# How crystals that contain sodium compare in density, band gap and mean nearest-neighbour distance

None of the numbers below were measured. The density, band gap and mean nearest-neighbour distance of these 9 crystals that contain sodium were calculated with r2SCAN in GPAW. Unlike the other properties, the mean atomic mass needs no calculation beyond simple arithmetic, since it comes straight from the formula.

| crystal | structure | density (g/cm³) | mean atomic mass (u) | band gap (eV) | mean nearest-neighbour distance (Å) |
|---|---|---|---|---|---|
| NaCuHg | P-6m2 | 7.699 | 95.7 | 0.00 | 2.81 |
| NaAlAg3 | P6/mmm | 6.422 | 74.7 | 0.00 | 2.77 |
| NaAgBrCl | R3m | 4.343 | 61.6 | 2.86 | 2.83 |
| NaAgCl2 | R-3m | 3.863 | 50.4 | 3.09 | 2.79 |
| Na6ZnSe4 | P6_3mc | 3.227 | 47.2 | 2.27 | 2.70 |
| Na2ScAgF6 | Fm-3m | 3.196 | 31.3 | 2.38 | 2.24 |
| Na4Mg4Sb3P | Cm | 2.673 | 48.8 | 0.97 | 2.80 |
| Na3YCl6 | P2_1/c | 2.479 | 37.1 | 5.78 | 2.67 |
| KNaHI | P4mm | 2.476 | 47.5 | 4.05 | 2.64 |

Crystals with a higher mean atomic mass tend to have a larger mean nearest-neighbour distance as well, though not in every case. Compare NaAlAg3 with Na4Mg4Sb3P. NaAlAg3 has a higher mean atomic mass, 74.7 u against 48.8 u, and still its mean nearest-neighbour distance, at 2.77 Å, is smaller than that of Na4Mg4Sb3P, at 2.80 Å. No crystal in the table exceeds the mean nearest-neighbour distance of NaAgBrCl, at 2.83 Å, and none falls below that of Na2ScAgF6, at 2.24 Å.